Calculations with PET-OMat-S, run in UPET, supply the surface energy and mean nearest-neighbour distance of the 14 films with (001) faces in the table.

```
crystal       crystal structure    film  surface energy (J/m²)  mean nearest-neighbour distance (Å)
FeB(001)                   Pnma   8.0 Å                   2.84                               1.9210
NbIrSi(001)                Pnma   7.3 Å                   2.63                               2.4874
Fe2Co(001)                 Fmmm  18.1 Å                   2.53                               2.4376
TiSi(001)                  Pnma   5.0 Å                   2.27                               2.4675
SnO2(001)                rutile   8.0 Å                   1.85                               2.0315
HfC(001)              rock salt  13.8 Å                   1.72                               2.2831
Cu(001)                     fcc  19.6 Å                   1.60                               2.5443
ZrSi2(001)                 Cmcm  11.0 Å                   1.52                               2.5506
WGe2(001)                I4/mmm  12.3 Å                   1.30                               2.6884
MgWO4(001)                 P2/c   9.9 Å                   1.24                               1.8863
Y(001)                      fcc  10.0 Å                   0.77                               3.4935
NaTl(001)                 Fd-3m   9.6 Å                   0.31                               3.2964
NaHg(001)                  Cmcm  10.7 Å                   0.24                               3.1872
Hg2As3I(001)               C2/c   4.2 Å                   0.16                               2.6016
```

MgWO4(001) has the smallest mean nearest-neighbour distance of the set and Y(001) the largest, with 1.8863 Å and 3.4935 Å. The mean nearest-neighbour distance and the surface energy mostly move in opposite directions in this table. One exception involves NbIrSi(001) and MgWO4(001). Although NbIrSi(001) has the larger mean nearest-neighbour distance, with 2.4874 Å against 1.8863 Å, its surface energy of 2.63 J/m² is higher than that of MgWO4(001), 1.24 J/m². We also find the reverse behaviour for Y(001) and Hg2As3I(001): the mean nearest-neighbour distance of Y(001) (3.4935 Å) is larger than that of Hg2As3I(001) (2.6016 Å), but the surface energy of Y(001) (0.77 J/m²) is higher than that of Hg2As3I(001) (0.16 J/m²). With almost equal mean nearest-neighbour distance (1.9210 Å for FeB(001), 1.8863 Å for MgWO4(001)), the two crystals still reach quite different values of surface energy, 2.84 J/m² and 1.24 J/m².